Results for crystals of space group Cmmm: maximum atomic spin moment and density of states near the Fermi level

The table below gives the maximum atomic spin moment and density of states near the Fermi level of 7 crystals of space group Cmmm. All values were calculated with LDA in CP2K. Before these calculations, all structures were relaxed with PBEsol.

```
crystal,max. spin moment of an atom (μB),DOS within 0.2 eV of the Fermi level (states/eV per atom)
CoCu,1.6,0.989
Fe3Ni,2.6,0.947
Fe3Co2Ni,2.8,0.902
TiVO4,1.0,0.473
Ti3CrC2N2,0.0,0.570
AlFe2B2,1.3,0.423
VCrS4,0.0,1.141
```

The 3 crystals that contain iron have a mean maximum atomic spin moment of 2.2 μB. For the others, the mean is 0.7 μB. For this set of crystals, the maximum atomic spin moment and the density of states near the Fermi level appear to vary independently of each other.